I ran PBE calculations in GPAW 26.7.0 for 6 films that contain oxygen, and the table gives their electron affinity, ionisation energy and band gap. The geometries come from a prior relaxation carried out with PBEsol.

```
crystal	crystal structure	film	electron affinity (eV)	ionisation energy (eV)	band gap (eV)
Si2CSO(010)	Cc	6.2 Å	2.50	6.18	3.67
HfO2(010)	Pca2_1	10.0 Å	3.44	7.07	3.63
SiGeO4(100)	P-42_1m	6.5 Å	5.32	8.28	2.96
Hf2SO3(100)	–	10 Å, S at the surface	5.04	6.56	1.52
WTeO6(10-10)	R-3	7.3 Å	6.81	7.67	0.86
SnSiO4(100)	Pmn2_1	8.9 Å	5.77	6.13	0.36
```

- The electron affinity and the band gap tend to move in opposite directions in this set.
- SiGeO4(100) does not follow this: its electron affinity is larger than that of Hf2SO3(100) (5.32 eV against 5.04 eV), yet its band gap is larger (2.96 eV against 1.52 eV).
- At the top of the band gap range is Si2CSO(010) with 3.67 eV, and at the bottom is SnSiO4(100) with 0.36 eV.